**A table of computed mean nearest-neighbour distance and band gap for crystals of space group Pbcm**

This table gives computed mean nearest-neighbour distance and band gap for 9 crystals of space group Pbcm. The calculations used r2SCAN as implemented in VASP.

```
crystal	mean nearest-neighbour distance (Å)	band gap (eV)
KCSN	1.74	4.5
KSeCN	1.78	4.1
CsCSN	1.82	4.5
KTeCN	1.83	3.2
RbAsO2	2.02	4.3
CsAsO2	2.05	4.2
BiOF	2.34	3.6
FeGePb	2.70	0.0
AlAg	2.71	0.0
```

We observe an inverse trend between the mean nearest-neighbour distance and the band gap. Exceptions may occur. RbAsO2 and KSeCN run against this trend. RbAsO2 has the larger mean nearest-neighbour distance (2.02 Å against 1.78 Å). Yet its band gap is larger (4.3 eV against 4.1 eV). The trend likewise fails for CsAsO2 and KTeCN. With 2.05 Å against 1.83 Å, CsAsO2 has the larger mean nearest-neighbour distance. The band gap of CsAsO2 (4.2 eV) is still larger than that of KTeCN (3.2 eV).